The table that follows gives calculated values of distance to the site's neighbours and change in volume per atom for 12 point defects in crystals that contain yttrium. All calculations were run in GPAW 26.7.0 with PBEsol.

\begin{tabular}{lrrrr}
\hline
crystal & crystal structure & defect & mean distance to neighbours (Å) & change in volume (\%) \\
\hline
YGa2 & P6/mmm & Li-doped, cell of 24 atoms & 2.45 & -3.473 \\
YPtSb & half-Heusler & 12.5\% Ge & 2.78 & -0.790 \\
YZrHCl & R3m & Bi-doped, cell of 28 atoms & 3.01 & -0.562 \\
Y3Al2InN6 & P31m & 16.7\% O & 2.19 & -0.123 \\
Y2AsBr3 & P4/mmm & Se-doped, cell of 24 atoms & 2.90 & -0.080 \\
YGa3 & Cu3Au type & Ca-doped, cell of 32 atoms & 2.98 & 0.245 \\
YRh2 & cubic Laves & 12.5\% La & 3.16 & 0.882 \\
YPtBi & R3m & 12.5\% Zn, −1.5\% biaxial strain in the (111) plane & 2.90 & 0.949 \\
YNi5 & P6/mmm & 10\% Fe & 2.40 & 1.061 \\
YTiSi & P4/nmm & 25\% Al & 2.88 & 2.179 \\
Y2PCl3 & P4/mmm & Te-doped, cell of 24 atoms & 2.95 & 3.043 \\
LaYAl2O6 & R32 & Pb-doped, cell of 40 atoms & 2.22 & 5.722 \\
\hline
\end{tabular}

At the upper end of the distance to the site's neighbours values stands YRh2 with 12.5% La with 3.16 Å. The lower end is held by Y3Al2InN6 with 16.7% O, with 2.19 Å. No clear relation between distance to the site's neighbours and change in volume per atom emerges from this table.